Below are calculated values of the minimum direct gaps for 11 crystals that contain lutetium. The method is MS2, and the program is VASP 6.6.1. The crystal structures had been relaxed with PBE before these calculations. The mean atomic mass follows directly from the formula. No calculation is needed for it.

| crystal | structure | minimum direct gap (eV) | mean atomic mass (u) |
|---|---|---|---|
| LuYAl2O6 | R32 | 5.6 | 41.4 |
| LaLuAl2O6 | R32 | 5.3 | 46.4 |
| LuYSi2O7 | C2 | 5.1 | 39.3 |
| LuY3O6 | R3 | 4.6 | 53.8 |
| La2LuYO6 | Pm | 4.3 | 63.8 |
| LuAlO3 | I4/mcm | 4.3 | 50.0 |
| LaLuNb2O8 | C2 | 3.9 | 52.3 |
| LuYO3 | P6_3/mmc | 3.5 | 62.4 |
| Lu2ScAlO6 | P4/mmm | 2.8 | 51.8 |
| La2LuAlO6 | P4/mmm | 2.4 | 57.6 |
| LuTaPb2O6 | R3 | 1.8 | 86.6 |

At the top of the range in minimum direct gap stands LuYAl2O6, with 5.6 eV. At the bottom stands LuTaPb2O6, with 1.8 eV. The mean atomic mass and the minimum direct gap tend to move in opposite directions. Where the mean atomic mass is higher, the minimum direct gap is mostly smaller. La2LuYO6 and Lu2ScAlO6 go against this tendency. The mean atomic mass of La2LuYO6 is higher, 63.8 u against 51.8 u. Yet its minimum direct gap is larger, 4.3 eV against 2.8 eV.